# Computed densities for crystals of space group Cmcm

We calculate densities for 15 crystals of space group Cmcm with r2SCAN, running VASP, and list the results below. The mean atomic mass follows from the formula of each crystal and is no output of the calculations.

| crystal | density (g/cm³) | mean atomic mass (u) |
|---|---|---|
| Na | 1.0 | 23 |
| Al | 2.7 | 27 |
| TiSi2 | 4.1 | 35 |
| K | 0.8 | 39 |
| Ca | 1.5 | 40 |
| GaP | 4.5 | 50 |
| SrSi | 3.5 | 58 |
| AgCl | 5.8 | 72 |
| Ta3N5 | 9.9 | 77 |
| HfSi2 | 8.0 | 78 |
| Rb | 1.5 | 85 |
| LaIn2Rh | 8.4 | 118 |
| PbS | 7.5 | 120 |
| YAu | 10.0 | 143 |
| Au | 20.1 | 197 |

For the density, Au leads the table with 20.1 g/cm³, and K comes last with 0.8 g/cm³. The table shows the mean atomic mass mostly following the density: higher density, higher mean atomic mass. Not every pair follows the pattern. For GaP and Rb, the densities are 4.5 g/cm³ and 1.5 g/cm³, so GaP has the higher density, yet the mean atomic masses are 50 u and 85 u, and the mean atomic mass of GaP is the lower one. The larger volume per atom explains why Rb is less dense than GaP despite its heavier atoms. The volume per atom is 92.76 Å³ for Rb and 18.47 Å³ for GaP, and density equals mean atomic mass over volume per atom. Likewise, the comparison of Ta3N5 with PbS runs against the tendency. Ta3N5 has the higher density, 9.9 g/cm³ compared with 7.5 g/cm³, but its mean atomic mass of 77 u is lower than the 120 u we compute for PbS. PbS has heavier atoms than Ta3N5 and still comes out less dense. Its atoms take up 26.66 Å³ each, against 12.85 Å³ in Ta3N5. Since density is mean atomic mass over volume per atom, the extra room decides the comparison.